For 12 films with (001) faces, electron affinity and mean nearest-neighbour distance were calculated with PBE, using GPAW. The results are tabulated below.

```
crystal        crystal structure                    film  electron affinity (eV)  mean nearest-neighbour distance (Å)
CsCl(001)              rock salt                  10.6 Å                     1.2                               3.5076
MgO(001)               rock salt                  12.7 Å                     1.6                               2.1201
SrCaGe(001)                 Pnma                   4.6 Å                     2.2                               2.9964
CsGaS2(001)                 C2/c                   5.5 Å                     2.2                               2.5570
YN(001)                rock salt                  12.3 Å                     3.0                               2.3711
HfNF(001)                    P-1                  15.9 Å                     3.4                               2.0955
NaVO3(001)                  C2/c                   8.4 Å                     3.6                               1.8228
PbTe(001)              rock salt                   9.8 Å                     3.7                               3.1824
TiO2(001)                   Pnma                   9.1 Å                     4.1                               1.8621
Ge5Se2O8(001)                  –  9 Å, Se at the surface                     5.1                               1.8355
NiWO4(001)                  P2/c                   9.9 Å                     5.9                               1.8488
GeO2(001)               P4_32_12                   7.3 Å                     6.1                               1.7430
```

A larger electron affinity generally goes with a smaller mean nearest-neighbour distance, though not in every case. PbTe(001) and MgO(001) go against this tendency. PbTe(001) has the larger electron affinity (3.7 eV against 1.6 eV), yet its mean nearest-neighbour distance is larger: 3.1824 Å against 2.1201 Å. At the top of the mean nearest-neighbour distance range is CsCl(001) with 3.5076 Å. At the bottom is GeO2(001) with 1.7430 Å.